Calculated values (PET-OMat-S, UPET) of the volume per atom and density are tabulated for 14 crystals of two elements. The mean atomic mass is not a calculated result. It follows from the formula.

| crystal | volume per atom (Å³) | density (g/cm³) | mean atomic mass (u) |
|---|---|---|---|
| Hf3B2 (P4/mbm) | 14.6 | 12.653 | 111.4 |
| InW (CsCl type) | 18.3 | 13.522 | 149.3 |
| Si3Sn (Imm2) | 23.8 | 3.542 | 50.7 |
| Co7Ru (Cmm2) | 11.1 | 9.566 | 64.2 |
| SnSe (P4_2/mmc) | 31.2 | 5.265 | 98.8 |
| SiGe3 (P3m1) | 22.9 | 4.463 | 61.5 |
| Ti8C5 (R-3m) | 12.4 | 4.548 | 34.1 |
| SrCa (Pmmm) | 48.2 | 2.201 | 63.8 |
| LaSi6 (Cmcm) | 18.7 | 3.891 | 43.9 |
| NbAl3 (Cmmm) | 16.6 | 4.348 | 43.5 |
| Li9Al4 (P-1) | 16.5 | 1.319 | 13.1 |
| AlNi (P3m1) | 12.8 | 5.568 | 42.8 |
| NdMg (P4/mmm) | 29.4 | 4.752 | 84.3 |
| Au3Se2 (P-42_1m) | 23.3 | 10.671 | 149.8 |

Density: maximum for InW (13.522 g/cm³), minimum for Li9Al4 (1.319 g/cm³). A tendency is seen for the mean atomic mass to be higher in crystals whose density is higher. Ti8C5 and SrCa run against this. Ti8C5 has the higher density (4.548 g/cm³ against 2.201 g/cm³), but its mean atomic mass, 34.1 u, is lower than the 63.8 u of SrCa. The lower density of SrCa compared with Ti8C5, despite its heavier atoms, follows from the volume per atom, which is 48.2 Å³ for SrCa against 12.4 Å³ for Ti8C5. Density being mean atomic mass divided by volume per atom, this explains it.